# Band gaps for crystals of space group Cm that contain oxygen

The table below lists the band gaps of 10 crystals of space group Cm that contain oxygen, calculated with PBE in VASP. No calculation is needed for the mean atomic mass, which is determined by the formula.

```
crystal    band gap (eV)  mean atomic mass (u)
In6O                0.00                 100.7
ZrTiAl2O7           2.53                  27.7
Al3GaO6             3.68                  24.7
TiO2                2.88                  26.6
HfIn4SiO6           0.56                  63.5
InCuO               0.00                  64.8
InGe3O3             0.00                  54.4
Na3LaO3             1.65                  36.6
MgO                 2.72                  20.2
HfSn3O8             2.09                  55.2
```

In general, a higher mean atomic mass goes with a smaller band gap in this table, though not in every case. One case against the tendency: HfIn4SiO6, with a higher mean atomic mass than InGe3O3 (63.5 u against 54.4 u), has a band gap of 0.56 eV, which is larger than the 0.00 eV of InGe3O3.